### Crystals of space group P-4m2: density, elastic constant C33, elastic constant C12 and Young's modulus

Each of the 11 crystals of space group P-4m2 in the table was calculated with MACE-MPA-0 in MACE 0.3.16, and the table gives the resulting density, elastic constant C33, elastic constant C12 and Young's modulus.

| crystal | density (g/cm³) | C33 (GPa) | C12 (GPa) | Young's modulus (GPa) |
|---|---|---|---|---|
| ZnSiP2 | 3.3 | 130 | 50 | 103.5 |
| In3AgSb2Se2 | 5.4 | 43 | 24 | 37.0 |
| Mn2Ni3Rh3 | 9.6 | 283 | 157 | 253.7 |
| Al3CuP2S2 | 2.8 | 105 | 39 | 89.2 |
| In3AgP2Se2 | 5.0 | 67 | 27 | 46.8 |
| GaAlP2 | 3.2 | 124 | 39 | 110.7 |
| Nb3Ga2Fe3C2 | 7.6 | 326 | 116 | 189.2 |
| TaNb2Co8Mo | 10.3 | 326 | 171 | 209.4 |
| Mn2Ni3Pd3 | 9.3 | 225 | 136 | 180.2 |
| TiTa3Co8 | 11.6 | 311 | 160 | 202.4 |
| GaAlSb2 | 4.7 | 73 | 22 | 66.2 |

As a rule, though not without exceptions, the density is higher for crystals whose elastic constant C12 is higher. A departure from this pattern is seen for ZnSiP2 and In3AgSb2Se2. Their elastic constants C12 are 50 GPa and 24 GPa, so ZnSiP2 has the higher elastic constant C12, but the densities are 3.3 g/cm³ and 5.4 g/cm³, so the density of ZnSiP2 is lower. The highest density in the table belongs to TiTa3Co8 (11.6 g/cm³), the lowest to Al3CuP2S2 (2.8 g/cm³). The 4 crystals that contain phosphorus have a mean density of 3.6 g/cm³, compared with 8.4 g/cm³ for the others.